For this table we took 10 crystals of space group P-4m2 and ran PBE calculations in GPAW 26.7.0 to get their band gaps. Before any of this, the crystal structures had been relaxed with PBEsol. We did not compute the mean atomic mass. We just read it off the chemical formula. With PBE, calculated band gaps usually come out smaller than the measured values.

| crystal | mean atomic mass (u) | band gap (eV) |
|---|---|---|
| HfTiO4 | 48.4 | 2.43 |
| ZnHgS2 | 82.5 | 0.61 |
| Zr2HfSnO8 | 50.6 | 2.63 |
| HfNbO4 | 55.9 | 0.00 |
| ZrHfSn2O8 | 52.9 | 3.31 |
| TaSi5Ge6 | 63.1 | 0.00 |
| GaInAs2 | 83.6 | 0.00 |
| ZnCdO2 | 52.4 | 0.00 |
| AlPtMo6 | 99.7 | 0.00 |
| Zr3HfO8 | 48.3 | 4.15 |

HfTiO4 had a mean atomic mass of 48.4 u and Zr3HfO8 one of 48.3 u, nearly equal, yet the band gap of HfTiO4 was 2.43 eV and that of Zr3HfO8 was 4.15 eV. On the whole, mean atomic mass and band gap pulled in opposite directions here. Where the mean atomic mass was higher, the band gap was mostly smaller. Take ZnHgS2 and ZnCdO2. ZnHgS2 had a higher mean atomic mass (82.5 u vs. 52.4 u) but a larger band gap (0.61 eV vs. 0.00 eV), which went against the trend. ZrHfSn2O8 and HfTiO4 broke the pattern too: ZrHfSn2O8 had the higher mean atomic mass, 52.9 u against 48.4 u, yet its band gap was larger, 3.31 eV against 2.43 eV. Among the 3 crystals that contain zirconium, the average band gap was 3.36 eV, against 0.43 eV among all the others.